Each row of the table is one of 14 crystals of space group P3m1. The columns give the elastic constant C44 and bulk modulus from MACE-MPA-0+D3(BJ) calculations. MACE 0.3.16 was used for all of them.

| crystal | C44 (GPa) | bulk modulus (GPa) |
|---|---|---|
| Al8Te2Se3S3 | 10.81 | 26.0 |
| AlIn7Te2Se3S3 | 9.27 | 26.2 |
| Sn2Se3S | 8.41 | 30.6 |
| GaIn3S4 | 14.16 | 32.6 |
| Ga7InSe8 | 12.27 | 33.4 |
| Ga8Te2Se3S3 | 13.51 | 33.9 |
| Sn3Se2S4 | 9.77 | 35.1 |
| MgZnCdTe3 | 10.97 | 44.4 |
| Zr5SeS9 | 6.71 | 45.1 |
| SiSeS | 5.60 | 47.8 |
| Zn3Cd2HgSe6 | 11.71 | 54.4 |
| AlAgTe2 | 3.74 | 55.6 |
| Zn3Cd3Se5S | 12.29 | 55.8 |
| GaAlP2 | 35.14 | 93.3 |

The bulk modulus does not follow the elastic constant C44 in any clear way. Neither rises nor falls with the other.